Using tblite 0.8.0 with GFN1-xTB, volume per atom and Poisson's ratio were computed for 10 crystals of space group Amm2, and these values make up the table below.

| crystal | volume per atom (Å³) | Poisson's ratio |
|---|---|---|
| Ga4SbAsP2 | 24.333 | 0.287 |
| Ga4SbP3 | 23.927 | 0.283 |
| Si7Sn | 22.972 | 0.288 |
| Al2Ga2SbP3 | 22.883 | 0.291 |
| TaSi3Ge4 | 22.731 | 0.388 |
| Al10GaInAs12 | 22.146 | 0.330 |
| Al8As5P3 | 21.506 | 0.299 |
| Si5SnC2 | 16.544 | 0.351 |
| RhRu11 | 14.083 | 0.238 |
| B4BiP3 | 13.807 | 0.200 |

For this set, knowing Poisson's ratio tells us little about volume per atom. The 3 crystals that contain silicon have a mean Poisson's ratio of 0.342. The others average 0.275.